Table of densities of states near the Fermi level for crystals of space group Pm-3n that contain titanium

The values below were calculated, not measured. They cover densities of states near the Fermi level for 7 crystals of space group Pm-3n that contain titanium and were obtained with r2SCAN in VASP. Mean atomic masses were taken from the formulas and were not a result of the calculations.

```
crystal  DOS within 0.2 eV of the Fermi level (states/eV per atom)  mean atomic mass (u)
Ti3Sb                                                        1.596                 66.34
Ti                                                           1.437                 47.87
Ti3Ge                                                        1.434                 54.06
Ti3Ir                                                        1.254                 83.96
Ti3Pt                                                        1.142                 84.67
Ti3Au                                                        0.895                 85.14
Ti3Hg                                                        0.754                 86.05
```

A tendency showed between mean atomic mass and density of states near the Fermi level: as one rose, the other mostly fell. Ti3Sb and Ti did not fit the tendency. Ti3Sb had the higher mean atomic mass, 66.34 u against 47.87 u, and still the higher density of states near the Fermi level, 1.596 states/eV per atom against 1.437 states/eV per atom.